**Basal-plane phonon-limited resistivity at 300 K, elastic constant C13 and transverse speed of sound in crystals of the CdI2 type**

This table gives basal-plane phonon-limited resistivity at 300 K, elastic constant C13 and transverse speed of sound for 7 crystals of the CdI2 type, all values calculated with r2SCAN in the unnamed plane-wave code.

| crystal | basal-plane phonon-limited resistivity at 300 K (μΩ cm) | C13 (GPa) | transverse speed of sound (km/s) |
|---|---|---|---|
| Ag2F | 10.9 | 85.0 | 1.567 |
| Hf2C | 21.4 | 55.6 | 2.307 |
| TiW2 | 15.3 | 180.5 | 2.463 |
| Nb2Si | 14.9 | 127.0 | 2.610 |
| TiMo2 | 16.7 | 169.7 | 2.884 |
| SrSi2 | 22.6 | 30.7 | 3.386 |
| Nb2C | 24.6 | 123.8 | 3.661 |

In most cases the basal-plane phonon-limited resistivity at 300 K is higher where the transverse speed of sound is higher. Although the transverse speed of sound of Nb2Si is higher than that of Hf2C (2.610 km/s against 2.307 km/s), its basal-plane phonon-limited resistivity at 300 K is lower (14.9 μΩ cm against 21.4 μΩ cm). Nb2C has the highest basal-plane phonon-limited resistivity at 300 K in the table, at 24.6 μΩ cm, and Ag2F the lowest, at 10.9 μΩ cm.